Substitution energy and distance to the site's neighbours, calculated for gold-doped crystals

Below are 18 gold-doped crystals with their substitution energy and distance to the site's neighbours. All values were calculated with r2SCAN+rVV10 using the unnamed code.

| crystal | crystal structure | defect | substitution energy (eV) | mean distance to neighbours (Å) |
|---|---|---|---|---|
| Ti | hcp | Au-doped, cell of 36 atoms | -0.8 | 2.89 |
| Ag | fcc | Au-doped, cell of 27 atoms | -0.2 | 2.89 |
| InPd3 | I4/mmm | Au-doped, cell of 32 atoms | 0.1 | 2.84 |
| Ge2Sn4Te3Se3 | Pm | Au-doped, cell of 24 atoms | 0.4 | 3.00 |
| GeSb2Te3S | R3m | Au-doped, cell of 28 atoms | 0.5 | 2.63 |
| AlPt3 | I4/mcm | Au-doped, cell of 32 atoms | 0.6 | 2.78 |
| Sb | R-3m | Au-doped, cell of 32 atoms | 0.6 | 2.94 |
| Al3Co | P4/mmm | Au-doped, cell of 32 atoms | 0.9 | 2.64 |
| CdSiP2 | I-42d | Au-doped, cell of 40 atoms | 1.1 | 2.45 |
| PtMo3 | Pm-3n | Au-doped, cell of 32 atoms | 1.1 | 2.80 |
| PtSn2 | fluorite | Au-doped, cell of 24 atoms | 1.4 | 2.86 |
| Zn2CdTe3 | P3m1 | Au-doped, cell of 24 atoms | 1.6 | 2.71 |
| CoSi2 | fluorite | Au-doped, cell of 24 atoms | 1.8 | 2.50 |
| InSe | R3m | Au-doped, cell of 28 atoms | 2.2 | 2.58 |
| SnS2 | CdI2 type | Au-doped, cell of 27 atoms | 2.4 | 2.52 |
| Co3IrSi4 | R3 | Au-doped, cell of 32 atoms | 3.0 | 2.63 |
| CoSi | P2_13 | Au-doped, cell of 32 atoms | 3.1 | 2.61 |
| GeO2 | P4_2/mnm | Au-doped, cell of 24 atoms | 7.2 | 2.02 |

The substitution energy of Au-doped GeO2 is the highest in the table, at 7.2 eV, and that of Au-doped Ti the lowest, at -0.8 eV. On the whole, the substitution energy falls as the distance to the site's neighbours rises. Au-doped PtSn2 and Au-doped GeSb2Te3S run against this: Au-doped PtSn2 has the larger distance to the site's neighbours (2.86 Å against 2.63 Å), yet its substitution energy is higher, 1.4 eV against 0.5 eV. Energies are given for neutral defects, taking the pure elements as the source and sink of atoms.